**A comparison of density and volume per atom across crystals that contain selenium**

For 13 crystals that contain selenium, we collect here the density and volume per atom as obtained from MACE-MPA-0 calculations carried out in MACE 0.3.16.

```json
[
  {"crystal": "SnPbSeO2", "structure": "I4mm", "density (g/cm³)": 8.1, "volume per atom (Å³)": 18.0},
  {"crystal": "FeAsSe", "structure": "P2_1/c", "density (g/cm³)": 7.4, "volume per atom (Å³)": 15.8},
  {"crystal": "MoSe2", "structure": "Pa-3", "density (g/cm³)": 7.2, "volume per atom (Å³)": 19.6},
  {"crystal": "Cd5HgSe6", "structure": "P-3m1", "density (g/cm³)": 7.2, "volume per atom (Å³)": 23.9},
  {"crystal": "Zn2Fe6SeC", "structure": "P4/mmm", "density (g/cm³)": 6.9, "volume per atom (Å³)": 13.5},
  {"crystal": "FeMo6Se8", "structure": "R-3", "density (g/cm³)": 6.8, "volume per atom (Å³)": 20.4},
  {"crystal": "GaTlSe2", "structure": "I222", "density (g/cm³)": 6.5, "volume per atom (Å³)": 27.6},
  {"crystal": "MnCu2SnSe4", "structure": "I-42m", "density (g/cm³)": 5.3, "volume per atom (Å³)": 24.3},
  {"crystal": "Ba2ZrSnSe6", "structure": "P4/mmm", "density (g/cm³)": 5.2, "volume per atom (Å³)": 30.4},
  {"crystal": "Zn5Se2S3", "structure": "Imm2", "density (g/cm³)": 5.1, "volume per atom (Å³)": 19.0},
  {"crystal": "ZnCd4Se2S3", "structure": "R3m", "density (g/cm³)": 4.8, "volume per atom (Å³)": 26.5},
  {"crystal": "K2TaNbSe6", "structure": "Pmm2", "density (g/cm³)": 4.7, "volume per atom (Å³)": 29.2},
  {"crystal": "SrAl2B2Se7", "structure": "R32", "density (g/cm³)": 3.2, "volume per atom (Å³)": 31.4}
]
```

At one end of the range stands SnPbSeO2, with a density of 8.1 g/cm³, and at the other SrAl2B2Se7, with 3.2 g/cm³. Crystals with a higher density tend to have a smaller volume per atom. Among the departures from this tendency is Cd5HgSe6. Its density of 7.2 g/cm³ exceeds the 5.1 g/cm³ of Zn5Se2S3, whereas its volume per atom (23.9 Å³) is larger than the 19.0 Å³ found for Zn5Se2S3. The higher density of Cd5HgSe6 follows from the mass of its atoms. Their mean mass is 103.04 u, compared with 58.10 u for Zn5Se2S3, and this outweighs the larger volume per atom of Cd5HgSe6, because density is mean atomic mass over volume per atom. The comparison of SnPbSeO2 with Zn2Fe6SeC gives a further case of this kind. With a density of 8.1 g/cm³, SnPbSeO2 lies above Zn2Fe6SeC at 6.9 g/cm³, and still its volume per atom (18.0 Å³) is larger than that of Zn2Fe6SeC (13.5 Å³). Although SnPbSeO2 has the larger volume per atom, it is the denser of the two because its atoms are heavier on average, 87.38 u against 55.68 u for Zn2Fe6SeC. Since density is the mean atomic mass divided by the volume per atom, this difference in mass accounts for the result. Averaged over the 3 crystals that contain iron, the density is 7.0 g/cm³, while the remaining crystals average 5.7 g/cm³.